Computed values of minimum direct gaps for crystals that contain nitrogen

Calculations with HSE06 in Quantum ESPRESSO 7.5 were carried out for 10 crystals that contain nitrogen. The table gives the resulting minimum direct gaps. Prior to these calculations, all structures had been relaxed using PBE. The column for mean atomic mass requires no calculation of the kind described above. It is determined by the formula.

```
crystal           mean atomic mass (u)  minimum direct gap (eV)
H4NF (P6_3mc)                      6.2                      8.0
BN (wurtzite)                     12.4                      9.9
BN (zinc blende)                  12.4                     10.6
B2PN (P3m1)                       16.7                      1.8
Si3N4 (P6_3/m)                    20.0                      6.0
AlN (wurtzite)                    20.5                      5.4
AlN (rock salt)                   20.5                      6.9
ScAlN2 (P3m1)                     25.0                      4.5
ScN (rock salt)                   29.5                      2.0
LuN (rock salt)                   94.5                      1.8
```

Crystals with a larger minimum direct gap tend to have a lower mean atomic mass. Comparing AlN (wurtzite) with B2PN gives a counterexample. The minimum direct gap is larger for AlN (wurtzite) (5.4 eV against 1.8 eV), while the mean atomic mass is higher (20.5 u against 16.7 u).